For 20 point defects in crystals that contain silicon, the substitution energy and distance to the site's neighbours were obtained from MACE-MPA-0 calculations carried out with MACE, and the results are collected in the following table.

| crystal | crystal structure | defect | substitution energy (eV) | mean distance to neighbours (Å) |
|---|---|---|---|---|
| TiSiC2 | P3m1 | N-doped, cell of 36 atoms | −3.302 | 1.9363 |
| Si4GeC3 | P-43m | B-doped, cell of 32 atoms | −2.228 | 1.9277 |
| TaSiC2 | P6_3mc | N-doped, cell of 32 atoms | −1.424 | 1.9950 |
| Si5Pb | P3m1 | Al-doped, cell of 24 atoms | −1.019 | 2.4384 |
| BaSrSi4 | P-3m1 | Ni-doped, cell of 24 atoms | −0.752 | 2.2397 |
| ZrSiO4 | I-4m2 | Ti-doped, −3.6% biaxial strain in the (001) plane, cell of 30 atoms | −0.137 | 1.8596 |
| Si3Ge | Imm2 | P-doped, cell of 32 atoms | −0.130 | 2.3841 |
| CoSi | CsCl type | Ru-doped, cell of 32 atoms | 0.107 | 2.4546 |
| TiTaSi4 | F222 | As-doped, cell of 36 atoms | 0.343 | 2.8783 |
| SiGeSnN4 | Pm | Sb-doped, cell of 28 atoms | 0.872 | 1.9696 |
| VSiC2 | P3m1 | Ga-doped, cell of 48 atoms | 0.936 | 2.0606 |
| Si3SnO8 | Immm | In-doped, cell of 48 atoms | 1.212 | 2.0711 |
| Si5SnC6 | P3m1 | Ga-doped, cell of 36 atoms | 1.269 | 2.0545 |
| NbSi5C6 | P3m1 | B-doped, cell of 48 atoms | 1.744 | 1.9285 |
| Ge2SiN4 | I-42d | S-doped, cell of 28 atoms | 2.058 | 2.2182 |
| Y2Si2O7 | C2/m | Ti-doped, cell of 44 atoms | 2.547 | 2.0621 |
| Zn4Si3GeN8 | P1 | C-doped, cell of 32 atoms | 2.550 | 1.8110 |
| SiPbC2 | P-4m2 | In-doped, cell of 32 atoms | 2.728 | 2.2415 |
| SnSiO4 | Cmmm | Bi-doped, +2% biaxial strain in the (001) plane, cell of 24 atoms | 3.072 | 2.1780 |
| SiO2 | P6_322 | Ga-doped, cell of 36 atoms | 4.461 | 1.8230 |

Among the crystals in the table, As-doped TiTaSi4 has the largest distance to the site's neighbours, at 2.8783 Å, while C-doped Zn4Si3GeN8 has the smallest, at 1.8110 Å. Knowing the distance to the site's neighbours of a crystal in the table gives little indication of its substitution energy. A similar distance to the site's neighbours does not imply a similar substitution energy: Ni-doped BaSrSi4 and In-doped SiPbC2 have distances to the site's neighbours of 2.2397 Å and 2.2415 Å but substitution energies of −0.752 eV and 2.728 eV.